Minimum optical phonon frequency and maximum zone-centre phonon frequency without LO shift of crystals that contain scandium

The table below lists the minimum optical phonon frequency and maximum zone-centre phonon frequency without LO shift of 8 crystals that contain scandium, as calculated with SevenNet-0 in SevenNet. No calculation is needed for the mean atomic mass, since it follows from the formula alone.

```
crystal     structure  min. optical phonon at Γ (cm⁻¹)  mean atomic mass (u)  max. phonon at Γ, no LO shift (cm⁻¹)
ScGeSbSe4       I-4m2                              -91                    79                                   160
SrSc2HfO6      P4/mmm                             -282                    45                                   827
LuScAl2O6        Pmma                             -170                    37                                   764
Sr3Sc2TiO9      P-3m1                              -84                    36                                   719
LaScAl2O6       I-42m                             -190                    33                                   747
CaSc2CO2       I4/mmm                              138                    29                                   640
ScAlO3           C2/m                              120                    24                                   743
Li2ScAlO4       P-3m1                             -157                    19                                   895
```

The two properties tend to move in opposite directions: where the maximum zone-centre phonon frequency without LO shift is higher, the minimum optical phonon frequency is usually lower. The comparison between ScAlO3 and ScGeSbSe4 departs from this pattern, since ScAlO3 has the higher maximum zone-centre phonon frequency without LO shift, 743 cm⁻¹ against 160 cm⁻¹, while its minimum optical phonon frequency is higher, 120 cm⁻¹ against -91 cm⁻¹. With maximum zone-centre phonon frequency without LO shift values of 747 cm⁻¹ and 743 cm⁻¹, LaScAl2O6 and ScAlO3 are close in this respect, but their minimum optical phonon frequency values of -190 cm⁻¹ and 120 cm⁻¹ set them clearly apart. Frequencies in the table that carry a negative sign are imaginary frequencies, and their presence shows that this form of the structure is not stable.